### Computed density of states near the Fermi level and distance to the site's neighbours of point defects in crystals that contain tungsten

We calculated the density of states near the Fermi level and distance to the site's neighbours of 9 point defects in crystals that contain tungsten with r2SCAN in VASP 6.6.1. The table reports the results.

| crystal | crystal structure | defect | DOS within 0.4 eV of the Fermi level (states/eV per atom) | mean distance to neighbours (Å) |
|---|---|---|---|---|
| WMo | CsCl type | 6.25% Pb | 0.5 | 2.8470 |
| NbWSe4 | – | 25% Bi, sheet | 0.3 | 2.8322 |
| Ti2W5 | Fmmm | 12.5% Zr | 0.8 | 2.7888 |
| Al5CuWMo | P4/mmm | Ti-doped, cell of 32 atoms | 0.3 | 2.7062 |
| WSi2 | I4/mmm | 25% Ga, −0.5% biaxial strain in the (001) plane | 0.3 | 2.6385 |
| Ta3VW2N6 | Pmm2 | 16.7% O | 0.5 | 2.2652 |
| NbW2Mo3C6 | P3m1 | 5.56% B | 0.3 | 2.2474 |
| TaW2MoN4 | P-3m1 | Nb-doped, cell of 32 atoms | 0.4 | 2.2289 |
| Nb3W3C5 | Cm | 20% B | 0.4 | 2.2168 |

Within this set, knowing the density of states near the Fermi level of a crystal says little about its distance to the site's neighbours. The distance to the site's neighbours ranges from 2.2168 Å for Nb3W3C5 with 20% B to 2.8470 Å for WMo with 6.25% Pb.